Below are substitution energy and distance to the site's neighbours of 14 point defects in crystals that contain silicon, calculated with PBE using GPAW 26.7.0.

```
crystal    crystal structure                                                               defect  substitution energy (eV)  mean distance to neighbours (Å)
BaSi2              CdI2 type                                           Sr-doped, cell of 27 atoms                     0.069                           3.2873
MoSiGe                  I4mm                                           Pb-doped, cell of 27 atoms                     2.436                           2.7898
SiSn                    P3m1                                           Bi-doped, cell of 24 atoms                     0.956                           2.7466
SiGe2Sn                 P3m1                                           Bi-doped, cell of 32 atoms                     0.683                           2.7411
SiGe                    P3m1                                           Bi-doped, cell of 32 atoms                     1.438                           2.6701
WSi2                  I4/mmm  Mo-doped, −2.4% biaxial strain in the (001) plane, cell of 27 atoms                    −0.511                           2.6008
Si4Ge3Sn                 R3m                                           Mg-doped, cell of 32 atoms                     0.727                           2.5778
Si3Ge5                 P-43m                                           As-doped, cell of 32 atoms                     0.511                           2.5409
Si3Ge7                   R3m                                           Ga-doped, cell of 30 atoms                     0.236                           2.4668
Si5Ge3                  P3m1                                           Al-doped, cell of 32 atoms                     0.526                           2.4361
Si11Ge                    C2                                           Ga-doped, cell of 36 atoms                     0.699                           2.4269
Si3Ge                    R3m  P-doped, +1.5% biaxial strain in the (0001) plane, cell of 28 atoms                     0.318                           2.4205
Li4SiGeS6                 Cm                                           Zn-doped, cell of 36 atoms                     1.774                           2.3792
SiGe5N8                  I-4                                           Bi-doped, cell of 28 atoms                     4.294                           2.1672
```

At 4.294 eV, the substitution energy of Bi-doped SiGe5N8 is the highest here. The substitution energy of Mo-doped WSi2, −0.511 eV, is the lowest. The substitution energy says little about the distance to the site's neighbours here. For the 11 entries that contain germanium, the substitution energy averages 1.240 eV. The remaining ones average 0.171 eV. Energies refer to neutral defects, and the pure elements serve as the reservoir for exchanged atoms.